Calculations with SevenNet-0+D3(BJ) in SevenNet have given us the longitudinal speed of sound, bulk modulus and lattice parameter c of 6 crystals of space group P2/c, which are set out in the table below.

| crystal | longitudinal speed of sound (km/s) | bulk modulus (GPa) | c (Å) |
|---|---|---|---|
| NbTlO4 | 4.83 | 132 | 5.2747 |
| MgNb2O6 | 5.62 | 91 | 5.1124 |
| YNbO4 | 6.40 | 145 | 5.3471 |
| TaGaO4 | 6.09 | 194 | 4.9977 |
| LiLuF4 | 4.31 | 91 | 5.1946 |
| NbBiO4 | 4.76 | 110 | 5.4220 |

Among these crystals, YNbO4 has the highest longitudinal speed of sound, at 6.40 km/s, while LiLuF4 has the lowest, at 4.31 km/s. As the bulk modulus becomes higher, the longitudinal speed of sound generally becomes higher as well, though a few crystals may depart from this pattern. The comparison between NbBiO4 and MgNb2O6 runs the other way. Although the bulk modulus of NbBiO4 is higher, at 110 GPa against 91 GPa, its longitudinal speed of sound is lower, at 4.76 km/s against 5.62 km/s.